## Band gap and volume per atom in crystals of space group R3

What follows is a table of 13 crystals of space group R3. For each, the band gap and volume per atom come from calculations with r2SCAN+D3(BJ), carried out in the unnamed plane-wave code.

| crystal | band gap (eV) | volume per atom (Å³) |
|---|---|---|
| YV3O6 | 0.000 | 10.7 |
| Pt3Te4Se2 | 0.000 | 23.4 |
| Pt3Te5Se | 0.000 | 24.2 |
| Al3GaIn4Se12 | 0.582 | 22.8 |
| Zr3Se5S | 0.699 | 25.1 |
| Al3GaIn4S12 | 1.767 | 19.4 |
| Zn6Se5S | 2.089 | 21.8 |
| Sc3Ga2InN6 | 2.275 | 13.3 |
| Cd2SiSnO6 | 2.384 | 11.5 |
| Al3GaIn4O12 | 3.070 | 10.3 |
| Zn2SiSnO6 | 3.188 | 10.0 |
| Na2Li2TaNb3O12 | 3.733 | 11.2 |
| Mg2SiSnO6 | 4.455 | 9.8 |

The volume per atom and the band gap are broadly linked in an inverse way, in that crystals with a larger volume per atom mostly show a smaller band gap. One exception is Zn6Se5S. Its volume per atom of 21.8 Å³ is larger than the 10.7 Å³ of YV3O6, but its band gap, at 2.089 eV, is larger than that of YV3O6, at 0.000 eV. The 5 crystals that contain selenium have a mean band gap of 0.674 eV, while the rest average 2.609 eV.